# Longitudinal speed of sound and electronic permittivity of crystals of three elements

For 11 crystals of three elements, the longitudinal speed of sound and electronic permittivity were calculated with PBEsol. The calculations were run in Quantum ESPRESSO 7.5, and the results are collected in the table.

\begin{tabular}{lrr}
\hline
crystal & longitudinal speed of sound (km/s) & electronic relative permittivity \\
\hline
Rb4Cl3F (Pm-3m) & 3.17 & 2.3 \\
KAsF6 (R-3) & 1.61 & 2.0 \\
LiNbO2 (P6\_3/mmc) & 7.30 & 8.5 \\
Li2AgI3 (Cmc2\_1) & 2.44 & 3.9 \\
K2IBr (P4/mmm) & 2.77 & 2.8 \\
AgPN2 (I-42d) & 6.99 & 6.2 \\
Rb3LiI4 (Pm-3m) & 2.36 & 3.1 \\
Mg2SeS (P-4m2) & 5.22 & 4.5 \\
Cs4ClF3 (Pm-3m) & 2.76 & 2.4 \\
CsRb3I4 (Pm-3m) & 2.18 & 2.9 \\
Sr3PbS4 (Pm-3m) & 4.57 & 7.8 \\
\hline
\end{tabular}

The longitudinal speed of sound of LiNbO2, 7.30 km/s, is the highest value in the table. At the other end, 1.61 km/s is obtained for KAsF6. A tendency can be seen for the longitudinal speed of sound to be higher in crystals whose electronic permittivity is higher. This does not hold for every pair. Rb3LiI4 has a higher electronic permittivity than Rb4Cl3F (3.1 against 2.3), but a lower longitudinal speed of sound (2.36 km/s against 3.17 km/s). Among the listed crystals, 4 contain iodine. Their mean longitudinal speed of sound is 2.44 km/s, against 4.52 km/s for the others.